**Maximum shift of a host atom and density of states near the Fermi level calculated for carbon interstitials**

The 10 carbon interstitials in the table below were treated with PBEsol in Quantum ESPRESSO, and their calculated maximum shift of a host atom and density of states near the Fermi level are listed.

```
crystal  crystal structure                            defect  max. shift of a host atom (Å)  DOS within 0.4 eV of the Fermi level (states/eV per atom)
Ti2C                 Fd-3m  C interstitial, cell of 25 atoms                          0.063                                                        0.5
TaNbAl6               C2/m  C interstitial, cell of 25 atoms                          0.126                                                        0.2
MnTe             NiAs type  C interstitial, cell of 33 atoms                          0.559                                                        0.9
BaPtSi3               I4mm  C interstitial, cell of 26 atoms                          0.449                                                        0.3
Zr2CN               P4/mmm  C interstitial, cell of 33 atoms                          0.316                                                        0.3
Ru                     hcp  C interstitial, cell of 37 atoms                          0.100                                                        0.8
TaNbVC3               P3m1  C interstitial, cell of 25 atoms                          0.446                                                        0.4
Au                     fcc  C interstitial, cell of 28 atoms                          0.098                                                        0.3
RuO2                rutile  C interstitial, cell of 25 atoms                          1.276                                                        0.6
MoN               P6_3/mmc  C interstitial, cell of 33 atoms                          0.834                                                        0.4
```

The highest density of states near the Fermi level in the table is that of the C interstitial in MnTe (0.9 states/eV per atom), and the lowest is that of the C interstitial in TaNbAl6 (0.2 states/eV per atom). No clear relationship between the density of states near the Fermi level and the maximum shift of a host atom is apparent in this table.